# Calculated electron affinity, minimum direct gap and ionisation energy of films with (001) faces

We calculate the electron affinity, minimum direct gap and ionisation energy of 12 films with (001) faces with PBE, using GPAW 26.7.0, and collect the values in the table below. The crystal structures come from a prior relaxation with PBEsol.

| crystal | crystal structure | film | electron affinity (eV) | minimum direct gap (eV) | ionisation energy (eV) |
|---|---|---|---|---|---|
| CO2(001) | P4_12_12 | 5.6 Å | 3.2 | 5.5 | 8.583 |
| YNbO4(001) | P2/c | 10.5 Å | 3.7 | 3.6 | 7.176 |
| TiGe2O6(001) | C2 | 5.8 Å | 4.6 | 2.5 | 7.140 |
| ZrO2(001) | I4_1/amd | 8.0 Å | 2.6 | 3.4 | 5.937 |
| TeO2(001) | P4_12_12 | 7.4 Å | 2.4 | 3.3 | 5.731 |
| Na2Li3I5(001) | – | 15 Å, Na at the surface | 1.6 | 4.2 | 5.713 |
| LiInO2(001) | I4_1/amd | 7.0 Å | 4.3 | 1.6 | 5.275 |
| SnF2(001) | P4_12_12 | 10.2 Å | 2.3 | 2.9 | 5.189 |
| Si(001) | diamond | 16.3 Å, H-capped | 3.8 | 1.0 | 4.811 |
| AlN(001) | rock salt | 10.1 Å | 1.4 | 3.3 | 4.764 |
| PbTe(001) | rock salt | 19.3 Å | 3.6 | 0.9 | 4.543 |
| ZrHfO4(001) | P2_1 | 10.5 Å | 1.6 | 2.2 | 3.782 |

Where the minimum direct gap is larger, the ionisation energy is mostly higher too. Counter to this tendency, the ionisation energy of Na2Li3I5(001) (5.713 eV) is lower than that of TiGe2O6(001) (7.140 eV), even though the minimum direct gap of Na2Li3I5(001) is larger (4.2 eV vs 2.5 eV). Another exception involves AlN(001) and LiInO2(001). The minimum direct gap of AlN(001) is larger than that of LiInO2(001), at 3.3 eV versus 1.6 eV, but its ionisation energy of 4.764 eV is lower than the 5.275 eV of LiInO2(001). CO2(001) has the largest minimum direct gap in the table, at 5.5 eV, and PbTe(001) the smallest, at 0.9 eV.